Calculations with PBEsol in the unnamed code were carried out for 12 crystals of space group R-3m, and the resulting basal-plane product of resistivity and mean free path, Poisson's ratio, elastic constant C44 and elastic constant C12 are tabulated below.

```
crystal  basal-plane product of resistivity and mean free path (×10⁻¹⁶ Ω m²)  Poisson's ratio  C44 (GPa)  C12 (GPa)
ScTiN2                                                                  9.84           0.2001     200.03     125.15
Nb2W3                                                                   8.40           0.3251     115.95     187.62
Ta2Re3                                                                  8.14           0.2926     151.07     232.47
Sc2AsS                                                                 14.46           0.2326      83.76      49.35
Ti2AsC                                                                  7.36           0.3806      96.01     175.98
Zr3Mo2                                                                 13.76           0.3377      52.82     118.52
NbW4                                                                    9.20           0.2999     145.97     199.86
VAlC2                                                                  11.74           0.2534     130.81     132.63
TaNbC2                                                                  7.53           0.2275     265.33     172.48
Hf2AlC                                                                 13.68           0.2209      86.48      59.03
ZrTaC2                                                                 10.83           0.2122     233.27     142.97
LuZrN2                                                                 11.09           0.2023     182.92     110.63
```

A basal-plane product of resistivity and mean free path of 14.46 ×10⁻¹⁶ Ω m² is calculated for Sc2AsS, the largest value in the table. The smallest, 7.36 ×10⁻¹⁶ Ω m², belongs to Ti2AsC. Crystals with a larger basal-plane product of resistivity and mean free path tend to have a lower elastic constant C12. This does not hold for NbW4 and TaNbC2. The basal-plane product of resistivity and mean free path of NbW4 is larger, 9.20 ×10⁻¹⁶ Ω m² against 7.53 ×10⁻¹⁶ Ω m², while its elastic constant C12 is higher, 199.86 GPa against 172.48 GPa. Ta2Re3 and Ti2AsC also run counter to the tendency, since for Ta2Re3 a larger basal-plane product of resistivity and mean free path (8.14 ×10⁻¹⁶ Ω m² vs. 7.36 ×10⁻¹⁶ Ω m² for Ti2AsC) is accompanied by a higher elastic constant C12 (232.47 GPa vs. 175.98 GPa for Ti2AsC). The mean basal-plane product of resistivity and mean free path is 8.38 ×10⁻¹⁶ Ω m² for the 3 crystals that contain niobium and 11.21 ×10⁻¹⁶ Ω m² for all others in the table.